## Calculated values of densities of states near the Fermi level across crystals of two elements

We compute the densities of states near the Fermi level of 6 crystals of two elements with WC, using SIESTA, and collect the results in the table below. All calculations use structures that we first relax with LDA. We obtain the mean atomic mass from the chemical formula, not from the calculations.

| crystal | DOS within 0.2 eV of the Fermi level (states/eV per atom) | mean atomic mass (u) |
|---|---|---|
| TiSi (Pnma) | 0.29 | 37.98 |
| TiAg (P4/nmm) | 0.45 | 77.87 |
| Re2B (I4/mcm) | 0.42 | 127.74 |
| Hf2Si (I4/mcm) | 0.40 | 128.35 |
| WMo (Cmm2) | 0.52 | 139.90 |
| WMo (CsCl type) | 0.52 | 139.90 |

The mean atomic mass and the density of states near the Fermi level follow a common trend: where the mean atomic mass is higher, the density of states near the Fermi level is usually higher too. One exception is Hf2Si: its mean atomic mass is higher than that of TiAg (128.35 u against 77.87 u), yet its density of states near the Fermi level is lower (0.40 states/eV per atom against 0.45 states/eV per atom).